### Calculated mean nearest-neighbour distance, band gap and density of crystals that contain oxygen

Listed below are 14 crystals that contain oxygen with their mean nearest-neighbour distance, band gap and density, as obtained from PBEsol calculations in CP2K. The mean atomic mass follows directly from the formula of each crystal and is not a result of the calculations. Band gaps calculated with PBEsol are usually smaller than measured ones.

| crystal | mean nearest-neighbour distance (Å) | mean atomic mass (u) | band gap (eV) | density (g/cm³) |
|---|---|---|---|---|
| SrWO4 (I4_1/a) | 1.92 | 55.9 | 4.505 | 6.351 |
| NaYO2 (R-3m) | 2.34 | 36.0 | 4.282 | 4.350 |
| La5ScO9 (R3) | 2.27 | 58.9 | 3.702 | 6.179 |
| NbAlO4 (C2/m) | 1.87 | 30.6 | 3.499 | 4.282 |
| ZrHf2TiO8 (Cm) | 2.00 | 52.0 | 2.910 | 6.536 |
| Ga2CdO4 (R3m) | 1.97 | 45.1 | 1.313 | 6.183 |
| ScInCu2O4 (P-31m) | 1.92 | 43.9 | 1.119 | 5.458 |
| GeSn3O8 (C2/m) | 1.99 | 46.4 | 0.306 | 6.467 |
| AlSi2O6 (C222) | 1.63 | 19.9 | 0.000 | 2.179 |
| SrCaNb2O6 (P4/mmm) | 2.18 | 41.0 | 0.000 | 5.230 |
| NbSnPb2O6 (P4mm) | 2.09 | 72.2 | 0.000 | 7.990 |
| CdAgO2 (R-3m) | 2.33 | 63.1 | 0.000 | 8.192 |
| MgHgO2 (P-4m2) | 2.07 | 64.2 | 0.000 | 7.200 |
| SrNbO3 (I4/mcm) | 2.16 | 45.7 | 0.000 | 5.778 |

In this set, the band gap shows no clear dependence on the density. Although SrWO4 and GeSn3O8 are close in density, at 6.351 g/cm³ and 6.467 g/cm³, they differ clearly in band gap, at 4.505 eV and 0.306 eV.